For 14 point defects in crystals that contain silver, the maximum shift of a host atom and outward shift of the neighbours given in the table were obtained from PBEsol calculations performed with VASP 6.6.1.

```
crystal     crystal structure                                                                                   defect  max. shift of a host atom (Å)  mean outward shift of neighbours (Å)
CdAg                CsCl type                                                      Ag-on-Cd antisite, cell of 32 atoms                           0.02                                 −0.02
Ag                        fcc                                                             Ag vacancy, cell of 26 atoms                           0.03                                 −0.03
Li3Ag                   Fm-3m                                       Ag-on-Li antisite (next to 8 Li), cell of 32 atoms                           0.06                                 −0.06
Ca3Ag3As2P              P-62m                                                      Ag-on-Ca antisite, cell of 27 atoms                           0.09                                 −0.02
Al6Ag                    C2/m                                    Al vacancy (next to 1 Ag and 11 Al), cell of 27 atoms                           0.09                                 −0.05
AlAgO2               P6_3/mmc                                                      Al-on-Ag antisite, cell of 32 atoms                           0.09                                 −0.09
MgAg3                  I4/mmm                                        Mg-on-Ag antisite (site 1 of 2), cell of 32 atoms                           0.10                                  0.02
InAg5SnSb                Pmm2                                                      Sb-on-In antisite, cell of 32 atoms                           0.10                                  0.04
Na3In2Ag                Fd-3m                                                      Na-on-In antisite, cell of 24 atoms                           0.12                                  0.04
InAgSe2                 I-42d                                                      In-on-Ag antisite, cell of 32 atoms                           0.12                                  0.07
YAg                 CsCl type                                                       Y-on-Ag antisite, cell of 32 atoms                           0.15                                  0.12
Al3CoAg2                 P3m1                        Co-on-Ag antisite (next to 6 Ag, 3 Al and 3 Co), cell of 24 atoms                           0.27                                 −0.09
Ag2S                     Cmcm  S-on-Ag antisite (3-fold site), −1% biaxial strain in the (001) plane, cell of 24 atoms                           0.28                                 −0.03
Ag3AsS3                   R3c                                                             Ag vacancy, cell of 27 atoms                           1.38                                 −0.12
```

No systematic connection between the outward shift of the neighbours and the maximum shift of a host atom is apparent in these data. The 3 crystals that contain indium have a mean outward shift of the neighbours of 0.05 Å, while the remaining ones average −0.03 Å.